Given below: distance to the site's neighbours and change in volume per atom of 16 point defects in crystals that contain rubidium. All values were calculated with PBE, using Quantum ESPRESSO.

```json
[
  {"crystal": "RbC8", "crystal structure": "P6/mmm", "defect": "12.5% N", "mean distance to neighbours (Å)": 1.428, "change in volume (%)": -0.9},
  {"crystal": "Rb3Mn2Cl7", "crystal structure": "I4/mmm", "defect": "14.3% O", "mean distance to neighbours (Å)": 1.841, "change in volume (%)": -7.9},
  {"crystal": "RbKAl2Ge2O8", "crystal structure": "P3", "defect": "4.17% H", "mean distance to neighbours (Å)": 1.866, "change in volume (%)": 1.6},
  {"crystal": "RbLi2H3", "crystal structure": "P-3m1", "defect": "12.5% Mg", "mean distance to neighbours (Å)": 2.077, "change in volume (%)": 0.3},
  {"crystal": "Rb2PtS2", "crystal structure": "Immm", "defect": "25% Au", "mean distance to neighbours (Å)": 2.542, "change in volume (%)": 1.8},
  {"crystal": "RbKPt4Se6", "crystal structure": "R3m", "defect": "Pd-doped, cell of 24 atoms", "mean distance to neighbours (Å)": 2.556, "change in volume (%)": 0.0},
  {"crystal": "RbAu3Se2", "crystal structure": "P-3m1", "defect": "Bi-doped, cell of 36 atoms", "mean distance to neighbours (Å)": 2.737, "change in volume (%)": -0.5},
  {"crystal": "Rb2SnBr6", "crystal structure": "Fm-3m", "defect": "16.7% Te", "mean distance to neighbours (Å)": 2.805, "change in volume (%)": 0.4},
  {"crystal": "Rb2Sn2O3", "crystal structure": "R-3m", "defect": "Ba-doped, cell of 28 atoms", "mean distance to neighbours (Å)": 2.949, "change in volume (%)": -3.6},
  {"crystal": "Rb2Mg2BiSb", "crystal structure": "P4mm", "defect": "Ag-doped, cell of 24 atoms", "mean distance to neighbours (Å)": 3.016, "change in volume (%)": -0.8},
  {"crystal": "RbPb2PBr2", "crystal structure": "P-6m2", "defect": "25% Se", "mean distance to neighbours (Å)": 3.229, "change in volume (%)": -1.3},
  {"crystal": "RbBr", "crystal structure": "Immm", "defect": "Ba-doped, +3% biaxial strain in the (110) plane, cell of 32 atoms", "mean distance to neighbours (Å)": 3.304, "change in volume (%)": 0.8},
  {"crystal": "RbKIBr", "crystal structure": "P4/mmm", "defect": "12.5% Ba", "mean distance to neighbours (Å)": 3.368, "change in volume (%)": 1.9},
  {"crystal": "Rb2TeS", "crystal structure": "P3", "defect": "Br-doped, cell of 36 atoms", "mean distance to neighbours (Å)": 3.396, "change in volume (%)": -1.1},
  {"crystal": "RbI", "crystal structure": "rock salt", "defect": "Br-doped, cell of 32 atoms", "mean distance to neighbours (Å)": 3.625, "change in volume (%)": -1.1},
  {"crystal": "Rb", "crystal structure": "bcc", "defect": "Na-doped, cell of 32 atoms", "mean distance to neighbours (Å)": 4.634, "change in volume (%)": -2.0}
]
```

- Change in volume per atom and distance to the site's neighbours appear unrelated in these data.
- Change in volume per atom: maximum 1.9 % (RbKIBr with 12.5% Ba), minimum -7.9 % (Rb3Mn2Cl7 with 14.3% O).
- Mean change in volume per atom: 1.2 % for the 3 crystals that contain potassium, -1.2 % for the rest.